Listed here are the mean nearest-neighbour distance and isotopically pure lattice thermal conductivity at 300 K of 6 crystals that contain indium. All values were obtained from PET-MAD-S 1.6 calculations run in UPET.

| crystal | structure | mean nearest-neighbour distance (Å) | lattice thermal conductivity at 300 K, single isotopes (W/(m K)) |
|---|---|---|---|
| Al2GaInN4 | I-4 | 1.935 | 59 |
| In2CdS4 | spinel | 2.564 | 4 |
| Ga2In3N5 | Imm2 | 2.016 | 59 |
| Al2GaIn2P5 | R3m | 2.400 | 32 |
| AlInBP3 | Cm | 2.155 | 26 |
| AlInBi2 | R3m | 2.796 | 10 |

In terms of mean nearest-neighbour distance, AlInBi2 comes out on top with 2.796 Å, and Al2GaInN4 at the bottom with 1.935 Å. Mean nearest-neighbour distance and isotopically pure lattice thermal conductivity at 300 K run roughly against each other: the crystals with a larger mean nearest-neighbour distance mostly have a lower isotopically pure lattice thermal conductivity at 300 K. A counterexample is given by Al2GaIn2P5 and AlInBP3. Although Al2GaIn2P5 has the larger mean nearest-neighbour distance (2.400 Å against 2.155 Å), a higher isotopically pure lattice thermal conductivity at 300 K is obtained for it (32 W/(m K) against 26 W/(m K)). Not all of these crystals are necessarily accessible in practice. Such calculations cannot show this, and some of the structures are hypothetical.